Computed band gap and density for crystals of space group P4_2/nmc

Using PBEsol in VASP, we calculated the band gap and density of 9 crystals of space group P4_2/nmc, and the results are listed below.

| crystal | band gap (eV) | density (g/cm³) |
|---|---|---|
| NaBH4 | 6.0 | 1.19 |
| CsInCl4 | 3.8 | 2.86 |
| Mg3As2 | 1.2 | 3.12 |
| ZrS2 | 0.7 | 4.29 |
| Zn3As2 | 0.0 | 5.76 |
| ZrSe2 | 0.4 | 5.92 |
| ZrO2 | 4.0 | 6.15 |
| Cd3As2 | 0.0 | 6.35 |
| HfSe2 | 0.0 | 8.14 |

There is a general tendency for the band gap to be smaller in crystals whose density is higher. Exceptions exist. For ZrO2, the density is 6.15 g/cm³ and the band gap 4.0 eV, for ZrS2 they are 4.29 g/cm³ and 0.7 eV, so the density of ZrO2 is higher while its band gap is larger.

In the series ZrO2 6.15 g/cm³, ZrS2 4.29 g/cm³, ZrSe2 5.92 g/cm³, only one element changes, moving down its group, but the density does not move in one direction all the way. The highest density in the table belongs to HfSe2 (8.14 g/cm³). The lowest density belongs to NaBH4 (1.19 g/cm³).